# Point defects in crystals that contain nitrogen: defect formation energy and maximum shift of a host atom

For 17 point defects in crystals that contain nitrogen, the table gives the defect formation energy and maximum shift of a host atom as calculated with PBEsol in VASP 6.6.1.

| crystal | crystal structure | defect | defect formation energy (eV) | max. shift of a host atom (Å) |
|---|---|---|---|---|
| AlGa2PN2 | Cm | P-on-Al antisite (3-fold site), cell of 24 atoms | 2.833 | 1.18 |
| Al2Ga3P4N | R3m | Ga interstitial, cell of 31 atoms | 0.513 | 0.88 |
| La3Al3N2O6 | Cm | Al vacancy (4-fold site), cell of 27 atoms | 8.483 | 0.84 |
| TiNbCN | R3m | C interstitial, cell of 29 atoms | 4.515 | 0.40 |
| AlGaIn2N4 | I-4 | In vacancy (site 1 of 2), cell of 31 atoms | 5.610 | 0.35 |
| Si2N2O | Cmc2_1 | O vacancy, cell of 29 atoms | 5.619 | 0.26 |
| GaIn2N3 | P3m1 | In vacancy (site 1 of 4), cell of 35 atoms | 6.223 | 0.20 |
| ZrTiNO | R3m | Zr vacancy, cell of 27 atoms | 0.989 | 0.15 |
| HfTiN | Cmmm | Ti vacancy, cell of 23 atoms | 3.727 | 0.13 |
| HfTi2CN2 | I4mm | Hf vacancy, cell of 29 atoms | 4.723 | 0.13 |
| GaN | wurtzite | F interstitial, +1% biaxial strain in the (0001) plane, cell of 37 atoms | 1.060 | 0.12 |
| Hf3C2N | I4/mmm | Hf vacancy (next to 5 C and 1 N), cell of 29 atoms | 7.767 | 0.12 |
| Ti5CN4 | C2/m | Ti vacancy (next to 6 N), cell of 29 atoms | 3.981 | 0.11 |
| Al5InN6 | P2/m | Al vacancy (site 3 of 3), cell of 23 atoms | 7.783 | 0.11 |
| TiMoCN | P3m1 | N vacancy (next to 6 Mo), cell of 31 atoms | 2.955 | 0.08 |
| Cu3N | ReO3 type | Cu vacancy, cell of 31 atoms | 0.824 | 0.06 |
| Hf2Ti3CN4 | R3m | Ti-on-Hf antisite (next to 3 C and 3 N), cell of 40 atoms | 0.101 | 0.05 |

For the defect formation energy, the extremes are the Al vacancy in La3Al3N2O6 at 8.483 eV and the Ti-on-Hf antisite in Hf2Ti3CN4 at 0.101 eV. For these crystals, the defect formation energy does not follow the maximum shift of a host atom in any clear way. A mean defect formation energy of 6.539 eV is found for the 3 crystals that contain indium, and one of 3.435 eV for the others.

Defect energies in this section assume neutral defects and atoms exchanged with the pure elements.